### Table of volume per atom and band gap for crystals of space group P2_1/m

The values of volume per atom and band gap in this table are calculated, not measured. They come from r2SCAN+D3(BJ)-ATM runs in the unnamed plane-wave code for 6 crystals of space group P2_1/m.

\begin{tabular}{lrr}
\hline
crystal & volume per atom (Å³) & band gap (eV) \\
\hline
BiSbS3 & 26.05 & 0.868 \\
ZrS3 & 20.98 & 1.461 \\
CdBiClO2 & 18.69 & 3.501 \\
SnH9C3I & 13.68 & 4.336 \\
SnH9C3Br & 12.31 & 4.884 \\
SnH9C3Cl & 11.69 & 5.184 \\
\hline
\end{tabular}

The band gap is largest for SnH9C3Cl, with 5.184 eV. It is smallest for BiSbS3, with 0.868 eV. The order by volume per atom is the exact reverse of the order by band gap.

Averaged over the 3 crystals that contain carbon, the band gap is 4.801 eV. Averaged over all others, it is 1.943 eV. SnH9C3Cl 5.184 eV, SnH9C3Br 4.884 eV, SnH9C3I 4.336 eV: one element is replaced by the one below it in the same group. The band gap goes down every time.